The table below contains 9 hydrogen-doped crystals. For each of them it gives the substitution energy and gap between filled and empty levels, which were calculated with PBE using Quantum ESPRESSO 7.5.

| crystal | crystal structure | defect | substitution energy (eV) | gap between filled and empty levels (eV) |
|---|---|---|---|---|
| CrF3 | R-3c | H-doped, cell of 32 atoms | 4.12 | 0.62 |
| InGaZnO4 | R3m | H-doped, cell of 28 atoms | 4.27 | 0.00 |
| ZnCr2O4 | I4_1/amd | H-doped, cell of 28 atoms | 4.53 | 0.28 |
| YAuO2 | P6_3/mmc | H-doped, −1.5% biaxial strain in the (0001) plane, cell of 32 atoms | 4.63 | 0.00 |
| Mg2Zn3CdO6 | P3m1 | H-doped, cell of 36 atoms | 4.73 | 0.00 |
| Cs3AlF6 | Fm-3m | H-doped, cell of 40 atoms | 4.88 | 4.55 |
| Ca3SnO | Pm-3m | H-doped, cell of 35 atoms | 5.81 | 0.00 |
| HfO2 | P2_1/c | H-doped, cell of 24 atoms | 5.93 | 0.06 |
| Al2O3 | R-3c | H-doped, cell of 40 atoms | 7.86 | 0.74 |

Knowing the gap between filled and empty levels of a crystal in this set does not tell you much about its substitution energy.

The defects are neutral, and their energies are for atoms exchanged with the pure elements.